## Survey of band gaps in crystals that contain titanium

The table lists the band gaps of 16 crystals that contain titanium, calculated with LDA in FLEUR. The structures used here are those obtained by relaxation with HSE06. The mean atomic mass follows directly from each formula and is not a calculated quantity.

```
crystal           structure  mean atomic mass (u)  band gap (eV)
TiCu2HgS4             I-42m                 62.97          0.232
Ti2NiPtGe2            P-4m2                 82.46          0.387
TiNiGe         half-Heusler                 59.73          0.669
CdTiO3               I4/mcm                 41.65          1.664
Ba4ZrHfTi2O12        I4/mmm                 55.34          1.808
Ba2HfTiO6            P4/mmm                 59.70          1.812
PbTiO3                 P4mm                 60.61          1.855
ZrTiO4                 Pmma                 33.85          2.037
TiO2               I4_1/amd                 26.62          2.091
ZrTiO4                I-4m2                 33.85          2.227
HfTiO4                I-4m2                 48.39          2.243
CaTiO3               I4/mcm                 27.19          2.256
HfTiO4               I4_1md                 48.39          2.366
TiGeO4                I-4m2                 30.75          2.447
TiO2                   Pnma                 26.62          2.499
Sr2TiSnO6             Fm-3m                 43.78          3.125
```

The mean atomic mass and the band gap broadly move in opposite directions across the table. Sr2TiSnO6 and TiO2 (I4_1/amd) depart from this. Sr2TiSnO6 has the higher mean atomic mass (43.78 u against 26.62 u), yet its band gap is larger (3.125 eV against 2.091 eV). TiNiGe and PbTiO3 have nearly the same mean atomic mass, 59.73 u and 60.61 u, but clearly different band gaps, 0.669 eV and 1.855 eV.